# The elastic constant C12 and density of crystals of three elements

The table below lists the elastic constant C12 and density of 7 crystals of three elements, all calculated at the GFN1-xTB level with tblite.

| crystal | structure | C12 (GPa) | density (g/cm³) |
|---|---|---|---|
| ZrSi5N8 | I-4 | 183.9 | 3.698 |
| Ti4GeC3 | P-43m | 95.3 | 4.149 |
| GaInP2 | R3m | 48.0 | 4.243 |
| Si5PbC6 | P3m1 | 114.5 | 4.777 |
| Ag5I4F | I4/mmm | 45.3 | 6.307 |
| ScIn5N6 | P31m | 69.5 | 6.665 |
| LiW3S6 | P-3m1 | 41.0 | 7.995 |

No crystal in the table exceeds LiW3S6 in density (7.995 g/cm³), and none falls below ZrSi5N8 (3.698 g/cm³). The density and the elastic constant C12 broadly move in opposite directions: where the one is higher, the other is usually lower. Compare Si5PbC6 with Ti4GeC3. With 4.777 g/cm³ against 4.149 g/cm³, Si5PbC6 has a higher density, yet its elastic constant C12 of 114.5 GPa is higher than the 95.3 GPa of Ti4GeC3.